Crystals of space group Cm: minimum direct gap and formation energy

So far, 12 crystals of space group Cm have been calculated with WC in SIESTA, and their minimum direct gap and formation energy are listed in the table.

| crystal | minimum direct gap (eV) | formation energy (eV/atom) |
|---|---|---|
| Cd7Te5SeS | 0.5 | −0.336 |
| AlGa7As5P3 | 0.9 | −0.365 |
| AlGa3As3P | 0.9 | −0.382 |
| Cd5SeS4 | 1.0 | −0.635 |
| Al6SbAs5 | 1.0 | −0.396 |
| Ga5InN6 | 1.2 | −0.633 |
| AlGaIn2O6 | 1.8 | −2.025 |
| MgZnO2 | 2.0 | −2.119 |
| Lu2AlGaO6 | 3.1 | −3.042 |
| Zr2HfSiO8 | 3.6 | −3.271 |
| TaNbAl2O8 | 3.8 | −2.973 |
| KMg2ScF8 | 5.3 | −3.537 |

Looking across the table, formation energy tends to fall as minimum direct gap rises, although the trend is not strict. For Ga5InN6 and Cd5SeS4, things go the other way: Ga5InN6 leads in minimum direct gap with 1.2 eV against 1.0 eV, but its formation energy is higher, at −0.633 eV/atom compared with −0.635 eV/atom. Taking the 3 crystals that contain arsenic separately, their mean minimum direct gap is 0.9 eV, and that of the others 2.5 eV.